The band gaps of 19 crystals of three elements follow. They were calculated with GPAW, using PBE. The geometries come from an earlier relaxation with PBEsol. The mean atomic mass is taken directly from the formula.

```json
[
  {"crystal": "YPO4", "structure": "I4_1/amd", "mean atomic mass (u)": 30.6, "band gap (eV)": 6.057},
  {"crystal": "ScAlO3", "structure": "Pnma", "mean atomic mass (u)": 24.0, "band gap (eV)": 4.702},
  {"crystal": "HfSiO4", "structure": "C2", "mean atomic mass (u)": 45.1, "band gap (eV)": 4.573},
  {"crystal": "Mg3SeS2", "structure": "P3m1", "mean atomic mass (u)": 36.0, "band gap (eV)": 2.771},
  {"crystal": "YNbO4", "structure": "Cmmm", "mean atomic mass (u)": 41.0, "band gap (eV)": 2.342},
  {"crystal": "AlGa3O6", "structure": "Pm", "mean atomic mass (u)": 33.2, "band gap (eV)": 2.327},
  {"crystal": "Na4GeO3", "structure": "Cc", "mean atomic mass (u)": 26.6, "band gap (eV)": 1.966},
  {"crystal": "Ga3AsP2", "structure": "Cc", "mean atomic mass (u)": 57.7, "band gap (eV)": 1.465},
  {"crystal": "GeSnO4", "structure": "Pmmm", "mean atomic mass (u)": 42.6, "band gap (eV)": 0.762},
  {"crystal": "LiZnN", "structure": "half-Heusler", "mean atomic mass (u)": 28.8, "band gap (eV)": 0.700},
  {"crystal": "Ag6ICl5", "structure": "Cmmm", "mean atomic mass (u)": 79.3, "band gap (eV)": 0.655},
  {"crystal": "Al3SbP2", "structure": "P3m1", "mean atomic mass (u)": 44.1, "band gap (eV)": 0.263},
  {"crystal": "CuAsF4", "structure": "Cmmm", "mean atomic mass (u)": 35.7, "band gap (eV)": 0.000},
  {"crystal": "Ru4SiGe", "structure": "P-6m2", "mean atomic mass (u)": 84.2, "band gap (eV)": 0.000},
  {"crystal": "Sc4CN3", "structure": "Pm-3m", "mean atomic mass (u)": 29.2, "band gap (eV)": 0.000},
  {"crystal": "Ti3NbO8", "structure": "C222", "mean atomic mass (u)": 30.4, "band gap (eV)": 0.000},
  {"crystal": "Si2GeC", "structure": "R3m", "mean atomic mass (u)": 35.2, "band gap (eV)": 0.000},
  {"crystal": "TiNiSi4", "structure": "P2/c", "mean atomic mass (u)": 36.5, "band gap (eV)": 0.000},
  {"crystal": "ZrTaC2", "structure": "P4/nmm", "mean atomic mass (u)": 74.0, "band gap (eV)": 0.000}
]
```

There is no clear link between the band gap and the mean atomic mass in these data.